# Survey of electron affinity and ionisation energy across films that contain bismuth

This table reports calculated electron affinity and ionisation energy for 10 films that contain bismuth. All values come from PBE calculations performed in VASP.

```
crystal,crystal structure,film,electron affinity (eV),ionisation energy (eV)
AgBiO2(110),Pmc2_1,3.5 Å,2.09,3.94
Sr3Ca6BiAs2P3(110),–,"9 Å, As at the surface",3.23,3.41
BiVO4(110),I4_1/amd,7.8 Å,5.29,7.48
Mg2Sn2BiAs3(11-20),–,"9 Å, Bi at the surface",4.34,4.68
NbBiO4(010),P2/c,11.5 Å,4.44,7.01
In2BiSb(110),–,"9 Å, Bi at the surface",3.65,4.17
ZnBi2O6(001),P4_2/mnm,19.9 Å,6.72,6.74
Ba3BiN(10-10),P6_3/mmc,20.2 Å,2.58,3.04
BiSb(010),P2_1/m,11.2 Å,4.31,4.46
Li2NbBiO6(11-20),R-3,5.3 Å,5.64,6.74
```

Crystals with a larger electron affinity tend to have a higher ionisation energy as well, although the trend is not without exceptions. One departure from the trend concerns ZnBi2O6(001) and BiVO4(110). With 6.72 eV against 5.29 eV, ZnBi2O6(001) has the larger electron affinity, but its ionisation energy (6.74 eV) is lower than that of BiVO4(110) (7.48 eV).

The 5 crystals that contain oxygen have a mean electron affinity of 4.84 eV, compared with 3.62 eV for the remaining ones. ZnBi2O6(001) shows the largest electron affinity in the set, 6.72 eV, while the smallest electron affinity, 2.09 eV, is found for AgBiO2(110).